## Crystals that contain cadmium: Young's modulus, transverse speed of sound and longitudinal speed of sound

This table contains Young's modulus, transverse speed of sound and longitudinal speed of sound of 12 crystals that contain cadmium. The values come from PBE calculations run in VASP.

| crystal | structure | Young's modulus (GPa) | transverse speed of sound (km/s) | longitudinal speed of sound (km/s) |
|---|---|---|---|---|
| Ga2CdO4 | spinel | 145 | 2.9 | 6.02 |
| NbCd3 | Cu3Au type | 123 | 2.3 | 4.22 |
| Cd2SnO4 | Pbam | 117 | 2.4 | 5.11 |
| Zn3CdS4 | P-43m | 74 | 2.6 | 4.95 |
| YCdPd | half-Heusler | 51 | 1.6 | 3.69 |
| Cd4TeSeS2 | Pm | 42 | 1.7 | 3.60 |
| Cd4TeSe3 | P-43m | 39 | 1.6 | 3.39 |
| Cd2TeS | R3m | 38 | 1.7 | 3.44 |
| CdHg3Se4 | P-43m | 38 | 1.4 | 2.97 |
| CdHgTeS | Pmm2 | 36 | 1.5 | 3.08 |
| SrCdPCl | Pmm2 | 28 | 1.6 | 3.38 |
| CaCdAsI | Pmm2 | 14 | 1.2 | 2.60 |

Of all entries, Ga2CdO4 shows the highest longitudinal speed of sound (6.02 km/s) and CaCdAsI the lowest (2.60 km/s). Where the transverse speed of sound is higher, the longitudinal speed of sound is usually higher too. The tendency does not hold for Cd2TeS compared with YCdPd. With transverse speed of sound values of 1.7 km/s and 1.6 km/s, their longitudinal speeds of sound are 3.44 km/s and 3.69 km/s, so the longitudinal speed of sound of Cd2TeS is lower.